## Summary of computed volume per atom and density of states near the Fermi level for crystals that contain tantalum

Calculations with PBEsol, carried out in GPAW 26.7.0, gave the volume per atom and density of states near the Fermi level of 9 crystals that contain tantalum shown in the table. The mean atomic mass in the table was obtained from the chemical formula and was not a result of the calculations.

```
crystal     structure  mean atomic mass (u)  volume per atom (Å³)  DOS within 0.2 eV of the Fermi level (states/eV per atom)
TiTaCo2Ru2       Imm2                  91.5                 13.51                                                      1.208
TaMn3Zn4         Cmmm                  75.9                 13.45                                                      0.642
Ta2VP3            P-6                  84.3                 16.65                                                      0.486
TaCrAlC         P-3m1                  68.0                 12.57                                                      0.479
CsTaTe3      P6_3/mmc                 139.3                 34.16                                                      0.442
TiTaNbN3         Imm2                  60.6                 10.11                                                      0.423
HfTaC2          P-4m2                  95.9                 14.64                                                      0.330
ZrTa2C3        I4/mmm                  81.5                 11.47                                                      0.299
ZrTa2B3         P-3m1                  80.9                 12.60                                                      0.263
```

- The volume per atom was largest for CsTaTe3 (34.16 Å³) and smallest for TiTaNbN3 (10.11 Å³).
- In most cases, a larger volume per atom was accompanied by a higher mean atomic mass.
- For TaMn3Zn4 and ZrTa2C3, the relation was reversed: TaMn3Zn4 had the larger volume per atom (13.45 Å³, compared with 11.47 Å³), yet its mean atomic mass (75.9 u) was lower than that of ZrTa2C3 (81.5 u).